## Maximum atomic spin moments for crystals that contain oxygen

I ran vdW-DF calculations in SIESTA for 10 crystals that contain oxygen, and the table gives the resulting maximum atomic spin moments. The crystal structures had been relaxed with r2SCAN before these calculations. The mean atomic mass follows from the formula alone and was not calculated.

```
crystal   structure  mean atomic mass (u)  max. spin moment of an atom (μB)
Fe2O3          R-3c                 31.94                               3.4
YCrO3          Pnma                 37.78                               2.7
Ta2VMoO6         R3                 60.48                               2.1
Nb3VO8         Cmmm                 38.14                               2.0
NbVO4       P-42_1m                 34.64                               1.7
VNiO3          Cmcm                 31.53                               1.4
HfVO4          R-3m                 48.90                               1.1
VZnO3          Cmcm                 32.86                               1.0
CaVO3          Cmcm                 27.80                               1.0
VCdO3          Cmcm                 42.27                               1.0
```

I see no clear relation between the maximum atomic spin moment and the mean atomic mass in this table.